# The band gap, mean nearest-neighbour distance and ionisation energy of films with (001) faces, as calculated

Below, the band gap, mean nearest-neighbour distance and ionisation energy are listed for 14 films with (001) faces. These values were obtained from calculations with r2SCAN in VASP.

```
crystal	crystal structure	film	band gap (eV)	mean nearest-neighbour distance (Å)	ionisation energy (eV)
Sc2AlN3(001)	I4/mmm	13.1 Å	0.52	2.06	3.12
MgNiO2(001)	–	8 Å, Ni at the surface	0.70	2.06	4.34
PbS(001)	rock salt	8.9 Å	1.28	2.88	4.61
PbTe(001)	rock salt	16.1 Å	1.17	3.14	4.76
CaSe(001)	rock salt	8.8 Å	2.74	2.93	4.98
MgZnO2(001)	–	8 Å, Zn at the surface	1.93	2.10	5.00
RuSe2(001)	Pa-3	9.0 Å	0.83	2.41	5.07
BaTeO3(001)	P2_1/m	13.5 Å	3.03	2.05	5.33
MgO(001)	rock salt	6.3 Å	4.15	2.09	5.45
In2O3(001)	C2/m	13.2 Å	1.34	2.13	6.72
TiO2(001)	Pnma	18.1 Å	3.04	1.84	6.89
SrWO4(001)	I4_1/a	11.8 Å	4.77	1.92	7.52
ZnWO4(001)	P2/c	12.3 Å	3.09	1.86	8.04
NaReO4(001)	I4_1/a	11.5 Å	3.82	1.87	8.41
```

Where the ionisation energy is higher, the band gap is mostly larger too. Against this tendency, RuSe2(001) has a higher ionisation energy than PbS(001) (5.07 eV against 4.61 eV) and still a smaller band gap (0.83 eV against 1.28 eV).

Another case of this kind is given by In2O3(001) and CaSe(001). The ionisation energy of In2O3(001) is higher, at 6.72 eV against 4.98 eV, but the band gap of In2O3(001) is smaller, with 1.34 eV compared with 2.74 eV for CaSe(001). The 9 crystals that contain oxygen have a mean band gap of 2.87 eV, and the others one of 1.31 eV. The largest band gap in the table is found for SrWO4(001) (4.77 eV), and the smallest for Sc2AlN3(001) (0.52 eV). For CaSe(001) and RuSe2(001), the ionisation energy is nearly the same, 4.98 eV against 5.07 eV. Their band gaps, however, are clearly different, 2.74 eV against 0.83 eV.